The following 8 crystals of two elements were calculated with SevenNet-0, using SevenNet 0.13.0. For each crystal the table shows the mean nearest-neighbour distance and density.

```
crystal   structure  mean nearest-neighbour distance (Å)  density (g/cm³)
Sb2O5        P2_1/c                                1.966             6.46
Si2Ge            Cm                                2.393             3.31
Al2Ni         P-3m1                                2.476             4.52
LuS       rock salt                                2.690             8.83
CeGa2        P6/mmm                                2.736             6.89
NiPt3    Cu3Au type                                2.741            18.36
ZrZn3      P6_3/mmc                                2.751             7.22
ZrHf        WC type                                3.168             9.74
```

The density ranges from 3.31 g/cm³ for Si2Ge to 18.36 g/cm³ for NiPt3. Crystals with a larger mean nearest-neighbour distance mostly have a higher density as well, though this is a tendency and not a strict rule. Si2Ge and Sb2O5 go against this trend. Si2Ge has the larger mean nearest-neighbour distance of the two (2.393 Å against 1.966 Å), yet its density (3.31 g/cm³) is lower than that of Sb2O5 (6.46 g/cm³).